This entry collects lattice parameters a of 9 crystals of space group R-3. We calculated everything with LDA+U, using SIESTA. The mean atomic mass doesn't depend on the calculations at all. It follows from the formula.

```
crystal   a (Å)  mean atomic mass (u)
CaMgC2O6   4.78                    18
CaZnC2O6   4.78                    23
TiZnO3     5.06                    32
CaCdC2O6   4.95                    27
MgTiO3     5.06                    24
ZrZnO3     5.32                    41
CaPbC2O6   5.11                    37
MgSnO3     5.28                    38
CaMnC2O6   4.85                    22
```

Mean atomic mass and lattice parameter a tend to go up together here: where the mean atomic mass is higher, the lattice parameter a is mostly larger as well. Compare CaZnC2O6 with CaMnC2O6: mean atomic mass is 23 u and 22 u, lattice parameter a is 4.78 Å and 4.85 Å. So CaZnC2O6 has the higher mean atomic mass but the smaller lattice parameter a. If we group the 5 crystals that contain calcium on their own, their lattice parameter a averages 4.89 Å. The others average 5.18 Å. These results don't settle whether each crystal can be made. Some of them exist only on paper.